Below are the density, lattice parameter c and minimum direct gap for 8 crystals of space group R-3c. All values are my own calculations, done with LAK in VASP 6.6.1.

| crystal | density (g/cm³) | c (Å) | minimum direct gap (eV) |
|---|---|---|---|
| NaNO3 | 2.42 | 15.85 | 3.9 |
| LiNO3 | 2.46 | 14.83 | 4.0 |
| CaCO3 | 2.71 | 16.85 | 6.0 |
| CsSrF3 | 4.29 | 16.24 | 7.1 |
| SrSnO3 | 6.26 | 13.99 | 2.8 |
| Ba4PdO6 | 6.28 | 12.82 | 1.7 |
| In2O3 | 7.01 | 14.74 | 2.0 |
| SrHfO3 | 7.53 | 14.16 | 5.0 |

Of all entries, CsSrF3 comes out with the largest minimum direct gap (7.1 eV). The smallest minimum direct gap is that of Ba4PdO6, at 1.7 eV. As a rule in this table, a larger lattice parameter c goes together with a larger minimum direct gap. I note NaNO3 against SrHfO3 as an exception: the lattice parameter c is 15.85 Å vs. 14.16 Å, so the lattice parameter c of NaNO3 is larger, while its minimum direct gap, 3.9 eV, is smaller than the 5.0 eV I get for SrHfO3.